The table lists formation energy, Drude plasma energy and density for 17 crystals of space group P3m1. We compute every value with PBE, running VASP.

```json
[
  {"crystal": "Ag2AuSn", "formation energy (eV/atom)": 0.0607, "Drude plasma energy (eV)": 8.11, "density (g/cm³)": 10.967},
  {"crystal": "CuAuSnBi", "formation energy (eV/atom)": -0.0462, "Drude plasma energy (eV)": 7.23, "density (g/cm³)": 10.626},
  {"crystal": "ZrHfTiN3", "formation energy (eV/atom)": -1.7281, "Drude plasma energy (eV)": 6.77, "density (g/cm³)": 8.906},
  {"crystal": "FeNiPt", "formation energy (eV/atom)": -0.0660, "Drude plasma energy (eV)": 6.41, "density (g/cm³)": 13.056},
  {"crystal": "Zr2NbCN2", "formation energy (eV/atom)": -1.3352, "Drude plasma energy (eV)": 6.27, "density (g/cm³)": 7.330},
  {"crystal": "CuAgIrMo", "formation energy (eV/atom)": 0.0682, "Drude plasma energy (eV)": 5.79, "density (g/cm³)": 12.559},
  {"crystal": "NiPdSi", "formation energy (eV/atom)": -0.4746, "Drude plasma energy (eV)": 5.47, "density (g/cm³)": 7.954},
  {"crystal": "In3NiCu", "formation energy (eV/atom)": -0.0673, "Drude plasma energy (eV)": 5.44, "density (g/cm³)": 8.140},
  {"crystal": "CrMoC", "formation energy (eV/atom)": -0.0767, "Drude plasma energy (eV)": 5.37, "density (g/cm³)": 7.867},
  {"crystal": "NiPtSi", "formation energy (eV/atom)": -0.5365, "Drude plasma energy (eV)": 5.16, "density (g/cm³)": 11.350},
  {"crystal": "NiPtGe", "formation energy (eV/atom)": -0.2873, "Drude plasma energy (eV)": 4.95, "density (g/cm³)": 12.328},
  {"crystal": "Nb2CN", "formation energy (eV/atom)": -0.3868, "Drude plasma energy (eV)": 4.80, "density (g/cm³)": 6.418},
  {"crystal": "HfNbWC3", "formation energy (eV/atom)": -0.5144, "Drude plasma energy (eV)": 4.63, "density (g/cm³)": 11.986},
  {"crystal": "MnFe2Pt", "formation energy (eV/atom)": 0.1797, "Drude plasma energy (eV)": 4.57, "density (g/cm³)": 11.732},
  {"crystal": "TaWGe", "formation energy (eV/atom)": 0.2909, "Drude plasma energy (eV)": 4.40, "density (g/cm³)": 13.777},
  {"crystal": "In3CoCu", "formation energy (eV/atom)": 0.0146, "Drude plasma energy (eV)": 4.09, "density (g/cm³)": 8.251},
  {"crystal": "TiCrC", "formation energy (eV/atom)": -0.3889, "Drude plasma energy (eV)": 2.64, "density (g/cm³)": 5.492}
]
```

Drude plasma energy goes up and down with no clear relation to formation energy in these crystals. Ag2AuSn has the highest Drude plasma energy in the table, 8.11 eV, and TiCrC has the lowest, 2.64 eV. A calculation like this does not settle whether all these crystals can be made. Some of them exist only on paper.